Crystals of three elements: elastic constant C13 and maximum zone-centre phonon frequency without LO shift

We calculated elastic constant C13 and maximum zone-centre phonon frequency without LO shift for 9 crystals of three elements. The method was PBE. The program was the unnamed code. The results are listed below.

```
crystal           C13 (GPa)  max. phonon at Γ, no LO shift (cm⁻¹)
Ag2SnF6 (P-31m)        46.0                                   510
TaW3Si8 (I4/mmm)       94.5                                   421
TiSiC2 (P-4m2)        128.6                                   748
Mg2PbP2 (P-4m2)        33.9                                   255
GaIn4Sb5 (R3m)         20.6                                   193
LiY6In (P-6m2)         22.5                                   293
Ga3InO6 (R3)          103.5                                   626
Sn4SeS7 (R3m)          16.8                                   300
TaWS8 (P422)           18.6                                   340
```

The maximum zone-centre phonon frequency without LO shift ranges from 193 cm⁻¹ for GaIn4Sb5 to 748 cm⁻¹ for TiSiC2. Crystals with a higher elastic constant C13 mostly have a higher maximum zone-centre phonon frequency without LO shift as well. Mg2PbP2 and TaWS8 are one exception to this. The elastic constant C13 of Mg2PbP2 is higher (33.9 GPa against 18.6 GPa). Its maximum zone-centre phonon frequency without LO shift is lower (255 cm⁻¹ against 340 cm⁻¹). The tendency also fails for GaIn4Sb5 and Sn4SeS7. GaIn4Sb5 has the higher elastic constant C13 of the two, with 20.6 GPa compared to 16.8 GPa. Its maximum zone-centre phonon frequency without LO shift of 193 cm⁻¹ is nevertheless lower than the 300 cm⁻¹ of Sn4SeS7.